# Calculated elastic constant C13, elastic constant C33 and longitudinal speed of sound of crystals that contain silver

The table lists the elastic constant C13, elastic constant C33 and longitudinal speed of sound of 19 crystals that contain silver, as calculated with MACE-MPA-0 in MACE.

| crystal | structure | C13 (GPa) | C33 (GPa) | longitudinal speed of sound (km/s) |
|---|---|---|---|---|
| Ag3I2Br | P-3m1 | 29.7 | 47 | 2.7 |
| ZnAg2SiSe4 | I-4 | 41.7 | 53 | 3.6 |
| CuAgIBr | R3m | 27.8 | 56 | 2.9 |
| ScGaAg2S4 | I-42m | 47.9 | 59 | 4.2 |
| MnAg2SnS4 | I-42m | 46.5 | 59 | 3.9 |
| CaLa2CdAg4 | P4/mmm | 38.1 | 68 | 3.1 |
| Ga3Ag2 | P-3m1 | 51.2 | 74 | 3.0 |
| In5Cu6Ag | P3m1 | 56.0 | 86 | 2.9 |
| AlAgO2 | I-42d | 83.3 | 115 | 5.0 |
| AgAu | P4/mmm | 92.1 | 124 | 3.1 |
| Mn3Cu5Ag2 | P4/mmm | 107.8 | 124 | 4.2 |
| Co2CuAg | P4mm | 111.0 | 131 | 4.5 |
| TiAlAg | I4mm | 97.5 | 141 | 5.5 |
| NiCu2Ag | P4/mmm | 116.9 | 149 | 4.6 |
| FeAgAs | P4/nmm | 81.7 | 173 | 4.2 |
| LiTa2AgO6 | R3 | 68.9 | 197 | 5.0 |
| CoCuAgIr | P3m1 | 78.7 | 218 | 4.3 |
| TaNbAg2O6 | R-3 | 123.4 | 250 | 5.8 |
| Al6Ni3Ag | P-3m1 | 68.0 | 272 | 6.6 |

The elastic constant C13 ranges from 27.8 GPa for CuAgIBr to 123.4 GPa for TaNbAg2O6. In general, the elastic constant C33 is higher where the elastic constant C13 is higher. One exception is given by Mn3Cu5Ag2 and Al6Ni3Ag, with values of elastic constant C13 of 107.8 GPa and 68.0 GPa and values of elastic constant C33 of 124 GPa and 272 GPa. Here the crystal with the higher elastic constant C13, Mn3Cu5Ag2, has the lower elastic constant C33. A further exception is given by Co2CuAg and CoCuAgIr: the elastic constant C13 of Co2CuAg is higher (111.0 GPa against 78.7 GPa), yet its elastic constant C33 is lower (131 GPa against 218 GPa).